Point defects in crystals that contain magnesium: calculated maximum atomic spin moment and maximum gap near the Fermi level

Calculated maximum atomic spin moment and maximum gap near the Fermi level of 6 point defects in crystals that contain magnesium are collected in the table. All values were obtained with optB88-vdW in SIESTA. The crystal structures had been relaxed with PBEsol before these calculations.

```
crystal    crystal structure                                      defect  max. spin moment of an atom (μB)  max. gap near the Fermi level (eV)
MgZnO2                  P3m1  Zn vacancy (site 1 of 3), cell of 35 atoms                              0.38                                 2.0
Mg4ZnO5                 R-3m                  Au-doped, cell of 40 atoms                              0.47                                 0.9
MgO                rock salt                   P-doped, cell of 32 atoms                              0.48                                 3.0
MgZn2O3                   Cm                  Cu-doped, cell of 36 atoms                              0.57                                 1.0
Mg6ZnO7                 R-3m                                     4.76% N                              0.69                                 2.9
MgZnCd2S4               P3m1                  Fe-doped, cell of 32 atoms                              3.35                                 0.9
```

The maximum gap near the Fermi level and the maximum atomic spin moment show no clear relation in this set.